Band gap, ionisation energy and net spin moment per atom computed for films that contain fluorine

For 6 films that contain fluorine, the band gap, ionisation energy and net spin moment per atom were calculated at the r2SCAN level using the unnamed code. The results are collected in the following table.

| crystal | crystal structure | film | band gap (eV) | ionisation energy (eV) | net moment per atom (μB) |
|---|---|---|---|---|---|
| Cs2TlMoF6(110) | Fm-3m | 10.1 Å | 1.350 | 3.544 | 0.3 |
| LiCu2F5(001) | Cmcm | 4.9 Å | 1.295 | 7.841 | 0.2 |
| LiCoF4(010) | P2_1/c | 4.8 Å | 1.180 | 8.259 | 0.7 |
| MnNiF6(11-20) | R-3 | 4.9 Å | 0.373 | 8.357 | 0.6 |
| Sr2Fe2Se2OF2(100) | I4/mmm | 4.0 Å | 0.344 | 4.422 | 0.9 |
| MgFeF4(100) | Cmmm | 10.0 Å | 0.158 | 4.532 | 0.7 |

Of all entries, Cs2TlMoF6(110) has the largest band gap (1.350 eV) and MgFeF4(100) the smallest (0.158 eV). Crystals with a larger band gap tend to have a smaller net spin moment per atom. Compare Cs2TlMoF6(110) and LiCu2F5(001): the band gap is 1.350 eV for Cs2TlMoF6(110) and 1.295 eV for LiCu2F5(001), so Cs2TlMoF6(110) has the larger band gap. Its net spin moment per atom, however, is larger: 0.3 μB against 0.2 μB.